Calculated surface energy, band gap and density of states near the Fermi level of films with (010) faces

The table below lists the surface energy, band gap and density of states near the Fermi level of 10 films with (010) faces, all calculated with LDA in VASP.

```
crystal	crystal structure	film	surface energy (J/m²)	band gap (eV)	DOS within 0.2 eV of the Fermi level (states/eV per atom)
LiMg2Sn(010)	Cm	9.7 Å	0.7	0.000	0.4
Ni2SiGe(010)	P2_1/m	10.1 Å	2.0	0.000	0.4
TiVO4(010)	Cmmm	9.7 Å	0.8	0.000	0.4
InSb(010)	Pmmn	8.8 Å	0.5	0.000	0.4
NiMo2B2(010)	Immm	6.7 Å	3.5	0.000	0.5
TiAl2(010)	Cmmm	12.0 Å	1.8	0.000	0.5
TiSi(010)	Pnma	5.4 Å	2.3	0.000	0.6
NbWB2(010)	Amm2	4.8 Å	4.3	0.000	0.7
WMo4(010)	Fmmm	6.6 Å	3.3	0.000	0.9
TaV2W3(010)	Cmmm	6.7 Å	3.3	0.000	1.0
```

The surface energy spans a range from 0.5 J/m² for InSb(010) up to 4.3 J/m² for NbWB2(010). A higher surface energy mostly goes together with a higher density of states near the Fermi level in this table, although some crystals depart from this. NbWB2(010) is an exception: its surface energy is higher than that of TaV2W3(010) (4.3 J/m² against 3.3 J/m²), yet its density of states near the Fermi level is lower, 0.7 states/eV per atom against 1.0 states/eV per atom. Among the 3 crystals that contain tungsten, the mean surface energy is 3.6 J/m². The remaining crystals have a mean of 1.7 J/m².